## Surface energy and mean nearest-neighbour distance of films with (010) faces

The table lists 14 films with (010) faces with their surface energy and mean nearest-neighbour distance. All values come from PET-MAD-S 1.6 calculations run in UPET 0.3.1.

```
crystal         crystal structure    film  surface energy (J/m²)  mean nearest-neighbour distance (Å)
W6C5(010)                    C2/m   4.6 Å                  2.972                               2.1228
SnSiO4(010)                  Cmmm  13.0 Å                  1.350                               1.8449
TiSi(010)                    Cmmm  10.5 Å                  1.287                               2.6126
Li2LuBiS4(010)               C2/m   5.8 Å                  0.950                               2.5308
MgCd3O4(010)                 Amm2   8.6 Å                  0.936                               2.0243
Ca2In(010)                   Pnma   8.0 Å                  0.743                               3.2345
MgGeP2(010)                Pna2_1  16.3 Å                  0.707                               2.3537
TaVO5(010)                 P2_1/m   5.6 Å                  0.568                               1.7601
Ge2SnTe2S(010)                 Cm   6.3 Å                  0.398                               2.6126
CdBiS2Br(010)                C2/m   8.0 Å                  0.353                               2.6058
HfMoO5(010)                    Cm   7.7 Å                  0.344                               1.8524
Zn2CdHgS4(010)                 Cm   3.9 Å                  0.305                               2.3068
Cs2RbKS6(010)                  Cm  15.3 Å                  0.263                               2.5709
K2SiPbTe4(010)               C2/m   8.4 Å                 -0.065                               2.8591
```

In the table, Ca2In(010) has the largest mean nearest-neighbour distance. That value is 3.2345 Å. At the other end sits TaVO5(010), with 1.7601 Å. For these crystals, the mean nearest-neighbour distance and the surface energy show no clear link.